For 15 crystals with the Heusler structure I calculated the heat capacity at 300 K, bulk modulus and linear thermal expansion coefficient at 300 K with PBEsol, using VASP, and the following table sets out the results.

```
crystal  isobaric heat capacity at 300 K (J/(K·mol of atoms))  bulk modulus (GPa)  linear thermal expansion at 300 K (×10⁻⁶/K)
Al2CuRh                                                 23.59               170.2                                           13
Li2AgAu                                                 23.41                60.8                                           29
Li2MgIn                                                 23.43                33.2                                           31
HfAlPd2                                                 24.89               174.2                                           12
Al2CoCu                                                 23.25               160.8                                           13
LiAlAg2                                                 23.68                86.2                                           19
HfAlNi2                                                 24.21               174.8                                           10
ZrAlNi2                                                 24.25               165.9                                           11
ZrGaNi2                                                 24.91               170.6                                           13
Ni2AgSn                                                 25.04               158.6                                           15
TaGaNi2                                                 24.75               214.5                                           11
Al2NiMo                                                 23.38               168.3                                           11
LiAl2Ir                                                 21.97               145.7                                           10
TiAlNi2                                                 23.73               180.0                                           11
Mg2AgRh                                                 24.00                99.7                                           15
```

As a rough rule, the higher the bulk modulus, the smaller the linear thermal expansion coefficient at 300 K, with some exceptions. Not every pair fits. For ZrGaNi2 and LiAl2Ir the bulk modulus is 170.6 GPa and 145.7 GPa, the linear thermal expansion coefficient at 300 K 13 ×10⁻⁶/K and 10 ×10⁻⁶/K, so ZrGaNi2 has the larger linear thermal expansion coefficient at 300 K in spite of its higher bulk modulus. Down the group, the bulk modulus does not change in one direction throughout: TiAlNi2 180.0 GPa, ZrAlNi2 165.9 GPa, HfAlNi2 174.8 GPa.